Lattice parameter b and volume per atom for a set of crystals of space group Pm that contain nitrogen

This data set holds 7 crystals of space group Pm that contain nitrogen with their lattice parameter b and volume per atom, all calculated with PBEsol using SIESTA 5.4.2.

```
crystal         b (Å)  volume per atom (Å³)
In3P2N         3.9725                 22.06
Ta4W2CN5       2.8745                 11.13
GaIn3N4        3.4645                 14.70
Hf3Nb2Mo3N8    2.9473                 10.73
BaSnC2S2N2Cl2  4.3856                 21.11
Si3Ge2SnN8     3.0541                 12.01
Ga2In6As7N     4.1423                 25.25
```

At the two ends of the range of volume per atom stood Ga2In6As7N with 25.25 Å³ and Hf3Nb2Mo3N8 with 10.73 Å³. A larger volume per atom tended to go with a larger lattice parameter b in this table. In3P2N and BaSnC2S2N2Cl2 did not fit this. The volume per atom of In3P2N was larger (22.06 Å³ against 21.11 Å³), but its lattice parameter b, 3.9725 Å, was smaller than the 4.3856 Å of BaSnC2S2N2Cl2. The 3 crystals that contain indium averaged 20.67 Å³ in volume per atom, while all other crystals averaged 13.75 Å³.